### Calculated work function and density of states near the Fermi level across films with (111) faces that contain platinum

VASP was used to compute the work function and density of states near the Fermi level of 9 films with (111) faces that contain platinum with PBE. The table collects the results. These calculations start from structures that were already relaxed with PBEsol.

```
crystal,crystal structure,film,work function (eV),DOS within 0.2 eV of the Fermi level (states/eV per atom)
Fe3Pt3Ge2(111),–,"8 Å, Pt at the surface",4.89,0.651
Mn2Ni3Pt3(111),–,"8 Å, Pt at the surface",5.32,2.187
Al2Pt(111),antifluorite,10.2 Å,4.19,0.420
ZnPt3(111),Cu3Au type,11.2 Å,5.16,0.884
MnPt6Mo(111),–,"9 Å, Mo at the surface",5.40,0.786
Fe2Ni3Pt3(111),–,"8 Å, Pt at the surface",5.34,0.764
MnPt3(111),Cu3Au type,6.7 Å,5.25,1.079
Ni3Pt2Si4(111),–,"9 Å, Pt at the surface",5.07,0.440
TiPt3(111),Cu3Au type,6.8 Å,5.15,0.658
```

At the top for work function stands MnPt6Mo(111), with 5.40 eV. At the bottom stands Al2Pt(111), with 4.19 eV. As a rule, the work function goes up with the density of states near the Fermi level. It is a tendency, not a law. Not every crystal fits. Mn2Ni3Pt3(111) has a higher density of states near the Fermi level than MnPt6Mo(111), 2.187 states/eV per atom against 0.786 states/eV per atom. Yet its work function is smaller, 5.32 eV against 5.40 eV. The same happens with ZnPt3(111) and Fe2Ni3Pt3(111). Of the two, ZnPt3(111) has the higher density of states near the Fermi level (0.884 states/eV per atom against 0.764 states/eV per atom). Its work function, though, is smaller: 5.16 eV against 5.34 eV.